The 11 crystals of two elements in the table below are compared by their formation energy and volume per atom, which were computed with UPET at the PET-MAD-S 1.6 level.

```
crystal             formation energy (eV/atom)  volume per atom (Å³)
MoB2 (P6_3/mmc)                         -0.460                   9.1
Nb3C2 (P6_3/mmc)                        -0.467                  13.5
ScIr3 (Cu3Au type)                      -0.668                  15.1
Zn5Cd3 (Pmm2)                            0.066                  17.1
Li3In (I4/mmm)                          -0.293                  18.3
TaAs (wurtzite)                          0.091                  18.7
Zr2Rh (I4/mcm)                          -0.597                  19.9
Hf3P4 (C2/m)                            -1.184                  20.0
AlIn (WC type)                           0.225                  20.9
ThGe2 (Cmcm)                            -0.664                  23.5
GaBi (R-3m)                              0.289                  26.6
```

The volume per atom ranges from 9.1 Å³ for MoB2, which has the smallest volume per atom, up to 26.6 Å³ for GaBi, which has the largest volume per atom. For these crystals, the volume per atom and the formation energy vary without any clear connection to each other.